# Crystals that contain ruthenium: longitudinal speeds of sound

For 15 crystals that contain ruthenium, the table gives the longitudinal speeds of sound obtained from PBEsol calculations in Quantum ESPRESSO 7.5. Unlike the other columns, the mean atomic mass comes from the formula rather than from the calculations.

| crystal | mean atomic mass (u) | longitudinal speed of sound (km/s) |
|---|---|---|
| TaRuBi (half-Heusler) | 163.67 | 4.3 |
| TaRu3 (Cu3Au type) | 121.04 | 5.9 |
| TaRuAs (half-Heusler) | 118.98 | 5.1 |
| ZrRuTe (half-Heusler) | 106.63 | 5.3 |
| PdRu (P4/mmm) | 103.75 | 6.0 |
| Nb2FeRuSb2 (P-4m2) | 97.71 | 5.7 |
| V2RuW (Heusler) | 96.70 | 6.1 |
| Sc3TiRu4 (Im-3m) | 73.38 | 5.9 |
| Al4CoPtRu2 (P4/mmm) | 70.51 | 6.3 |
| TiAl3Ru4 (Im-3m) | 66.64 | 6.7 |
| Al4RuOs (Cmmm) | 66.54 | 6.8 |
| SrCaRu4P4 (Cmmm) | 65.59 | 5.4 |
| RuSi (CsCl type) | 64.58 | 7.1 |
| Ti2AlRu (P4/mmm) | 55.95 | 6.1 |
| Sc4Al3Ru (Im-3m) | 45.23 | 6.6 |

In general, a higher longitudinal speed of sound goes with a lower mean atomic mass in this table. Compare V2RuW and SrCaRu4P4. Although the longitudinal speed of sound of V2RuW is higher (6.1 km/s against 5.4 km/s), its mean atomic mass (96.70 u) is higher than the 65.59 u of SrCaRu4P4. Nearly equal in longitudinal speed of sound, at 6.0 km/s and 6.1 km/s, PdRu and Ti2AlRu still differ clearly in mean atomic mass, at 103.75 u and 55.95 u.